### Crystals with the zinc-blende structure: mean nearest-neighbour distance and bulk modulus

Listed here are 11 crystals with the zinc-blende structure with their mean nearest-neighbour distance and bulk modulus, calculated with PW91 in SIESTA.

| crystal | mean nearest-neighbour distance (Å) | bulk modulus (GPa) |
|---|---|---|
| CdTe | 2.8658 | 42 |
| CdO | 2.2270 | 99 |
| HgSe | 2.6826 | 58 |
| InN | 2.2041 | 112 |
| HgTe | 2.8750 | 43 |
| GeSn | 2.7060 | 44 |
| MgTe | 2.8295 | 35 |
| ZnO | 1.9987 | 121 |
| MgO | 2.0052 | 108 |
| CdS | 2.5530 | 56 |
| CdSe | 2.6681 | 48 |

The mean nearest-neighbour distance tends to fall as the bulk modulus rises. The tendency does not hold for HgTe and MgTe. Although the bulk modulus of HgTe is higher (43 GPa against 35 GPa), its mean nearest-neighbour distance is larger (2.8750 Å against 2.8295 Å). The mean nearest-neighbour distance is largest for HgTe and smallest for ZnO.